### Table of maximum gap near the Fermi level, outward shift of the neighbours and maximum shift of a host atom for point defects in crystals that contain gold

In this exercise we look at 8 point defects in crystals that contain gold. Their maximum gap near the Fermi level, outward shift of the neighbours and maximum shift of a host atom were calculated with PBEsol, using the unnamed code, and are listed in the table.

| crystal | crystal structure | defect | max. gap near the Fermi level (eV) | mean outward shift of neighbours (Å) | max. shift of a host atom (Å) |
|---|---|---|---|---|---|
| SrCaAu4O8 | I-4 | O vacancy (site 1 of 2), cell of 27 atoms | 1.154 | -0.204 | 0.33 |
| KAuS | Cmcm | S vacancy, cell of 23 atoms | 2.072 | -0.188 | 0.37 |
| Zr2AuIrSn2 | R3m | Au vacancy, cell of 23 atoms | 0.682 | -0.126 | 0.20 |
| Cs4Au6S5 | P31m | Au vacancy, cell of 29 atoms | 2.057 | -0.070 | 0.34 |
| Sc2Au2GeSn | P-4m2 | Sc vacancy (site 1 of 2), cell of 23 atoms | 0.305 | -0.003 | 0.10 |
| AgAuO | Cmme | Ag-on-Au antisite, cell of 24 atoms | 0.369 | 0.041 | 0.04 |
| SrAu2O4 | I4_1/a | Au vacancy, cell of 27 atoms | 1.257 | 0.178 | 0.27 |
| RbAuIBr2 | P-1 | Br vacancy (4-fold site), cell of 29 atoms | 1.034 | 0.211 | 3.39 |

The S vacancy in KAuS has the largest maximum gap near the Fermi level in the table, 2.072 eV, and the Sc vacancy in Sc2Au2GeSn the smallest, 0.305 eV. A larger maximum gap near the Fermi level mostly goes with a larger maximum shift of a host atom in this table. The tendency does not hold for the Au vacancy in Cs4Au6S5 and the Br vacancy in RbAuIBr2: the Au vacancy in Cs4Au6S5 has the larger maximum gap near the Fermi level, 2.057 eV against 1.034 eV, but a smaller maximum shift of a host atom, 0.34 Å against 3.39 Å.